## A table of crystals of space group Cmmm with their mean nearest-neighbour distance and density

In this exercise we examine 8 crystals of space group Cmmm. The table reports their mean nearest-neighbour distance and density, each calculated with PET-OMat-S as implemented in UPET.

| crystal | mean nearest-neighbour distance (Å) | density (g/cm³) |
|---|---|---|
| Al14NiPt | 2.7321 | 4.234 |
| Co2NiSi6 | 2.3144 | 4.947 |
| ScGaIn2N4 | 2.2353 | 6.916 |
| MnFe2Co3 | 2.4611 | 8.155 |
| Zr3Nb2WN6 | 2.2215 | 8.793 |
| CdCo6Hg2Si3 | 2.4621 | 10.139 |
| Hf2Mo2CN | 2.1446 | 11.273 |
| UWB4 | 1.9965 | 12.287 |

A general tendency may be observed here: the higher the density, the smaller, as a rule, the mean nearest-neighbour distance. The tendency does not hold in every case. Compare CdCo6Hg2Si3 and ScGaIn2N4: the former has the higher density (10.139 g/cm³ against 6.916 g/cm³), but its mean nearest-neighbour distance is larger (2.4621 Å against 2.2353 Å).